For 9 crystals of space group Cmmm, volume per atom and density were computed at the rev-vdW-DF2 level using CP2K 2026.2 and are summarized in the table. The mean atomic masses listed are formula-based values, not calculation results.

```
crystal      volume per atom (Å³)  density (g/cm³)  mean atomic mass (u)
W3N8                        12.06             8.31                    60
GeSnO4                      11.18             6.32                    43
Rb2Ca2BrCl5                 31.70             2.66                    51
LiInF4                      12.63             4.33                    33
Cs2Ca2BrCl5                 32.40             3.09                    60
GaCuCl4                     21.16             3.60                    46
K2Ca2BrCl5                  31.54             2.19                    42
ZrSiO4                      10.48             4.84                    31
TaMo                        16.71            13.76                   138
```

The data show a general trend of density falling with increasing volume per atom. For TaMo and ZrSiO4 the trend does not hold: TaMo has the larger volume per atom (16.71 Å³, 10.48 Å³ for ZrSiO4), and its density of 13.76 g/cm³ is higher than the 4.84 g/cm³ of ZrSiO4. Density is the mean atomic mass divided by the volume per atom. For TaMo the mean atomic mass is 138 u, against 31 u for ZrSiO4, which makes TaMo denser despite its larger volume per atom. The volume per atom ranges from 10.48 Å³ for ZrSiO4 to 32.40 Å³ for Cs2Ca2BrCl5.